**Lattice parameter a and density of states at the Fermi level of crystals of space group P-6m2 that contain sulfur**

Let's look at 10 crystals of space group P-6m2 that contain sulfur. We use GPAW with PBE+D3(BJ) to calculate their lattice parameter a and density of states at the Fermi level, and the table sums them up. One column is not a calculated result: the mean atomic mass, which we read off the formula.

```
crystal,a (Å),DOS at the Fermi level (states/eV per atom),mean atomic mass (u)
TiMoS4,3.2186,0.23,45.34
NbMoS4,3.2234,0.43,52.85
NbWSe2S2,3.2725,0.50,83.13
TiMoSe2S2,3.2735,0.23,60.98
NbMoSe2S2,3.2757,0.50,68.49
ReTeS,3.2957,0.78,115.29
WSnSe2S2,3.3053,0.29,87.44
TaTeS,3.3745,1.41,113.54
NbTeS,3.3867,1.39,84.19
PtTeS,3.5886,0.59,118.25
```

The table shows a clear tendency. Crystals whose mean atomic mass is higher mostly have a density of states at the Fermi level that is higher too. Compare WSnSe2S2 with NbMoSe2S2. With 87.44 u against 68.49 u, WSnSe2S2 has the higher mean atomic mass, yet its density of states at the Fermi level of 0.29 states/eV per atom comes out lower than the 0.50 states/eV per atom we find for NbMoSe2S2. We also see it for PtTeS compared with TaTeS: PtTeS has the higher mean atomic mass, 118.25 u to 113.54 u, while its density of states at the Fermi level of 0.59 states/eV per atom is lower than the 1.41 states/eV per atom we get for TaTeS. The mean atomic mass doesn't separate NbWSe2S2 from NbTeS (83.13 u against 84.19 u), but the density of states at the Fermi level does: 0.50 states/eV per atom against 1.39 states/eV per atom.